**Crystals of four elements: effective hole mass and mean nearest-neighbour distance**

Values of effective hole mass and mean nearest-neighbour distance for 10 crystals of four elements follow. They were calculated with r2SCAN in VASP 6.6.1.

```
crystal     structure  hole mass (mₑ)  mean nearest-neighbour distance (Å)
LaB2BrO4          P-1             1.6                               1.6861
NaTi2BiO6        P4mm             0.6                               1.9534
Al3GaPN3           Pm             0.4                               1.9567
BaCaLi2H6       Fm-3m             0.4                               2.0710
YZrNO2           Pmma             0.5                               2.0982
CdAgAsS3           Cc             1.1                               2.3541
Zn2HgSe2S        Imm2             0.2                               2.4425
Al2InAs2P       I-4m2             0.2                               2.4585
Al2In4SbP5         Cm             0.2                               2.4837
Ag6SbPTe6         R3m             0.3                               2.7255
```

The mean effective hole mass is 0.9 mₑ among the 3 crystals that contain oxygen and 0.4 mₑ among the others. A larger mean nearest-neighbour distance tends to go with a smaller effective hole mass, with some exceptions. The trend does not hold for CdAgAsS3 and Al3GaPN3. CdAgAsS3 has the larger mean nearest-neighbour distance, 2.3541 Å against 1.9567 Å, but its effective hole mass is larger, 1.1 mₑ against 0.4 mₑ.